The table lists the elastic constant C12, elastic constant C13, elastic constant C33 and minimum optical phonon frequency of 7 crystals of space group P3m1, calculated with LDA in SIESTA 5.4.2.

\begin{tabular}{lrrrr}
\hline
crystal & C12 (GPa) & C13 (GPa) & C33 (GPa) & min. optical phonon at Γ (cm⁻¹) \\
\hline
Be2PI & 48.20 & 7.15 & 61.0 & 68.73 \\
Mg2PI & 36.62 & 11.42 & 37.0 & 51.25 \\
AlSiPS & 30.33 & 13.47 & 30.0 & 90.64 \\
ZnPbS2 & 34.72 & 29.54 & 81.2 & 22.91 \\
ZnCdHgTe3 & 43.04 & 39.95 & 93.3 & 22.41 \\
ZnCdHgSe3 & 57.34 & 51.78 & 99.2 & 12.98 \\
ZnCdHgS3 & 66.66 & 63.87 & 127.5 & 20.04 \\
\hline
\end{tabular}

Broadly, elastic constant C33 and minimum optical phonon frequency run opposite, so a higher elastic constant C33 usually means a lower minimum optical phonon frequency. Be2PI goes against this: its elastic constant C33 is higher than that of Mg2PI (61.0 GPa against 37.0 GPa), yet its minimum optical phonon frequency is higher (68.73 cm⁻¹ against 51.25 cm⁻¹).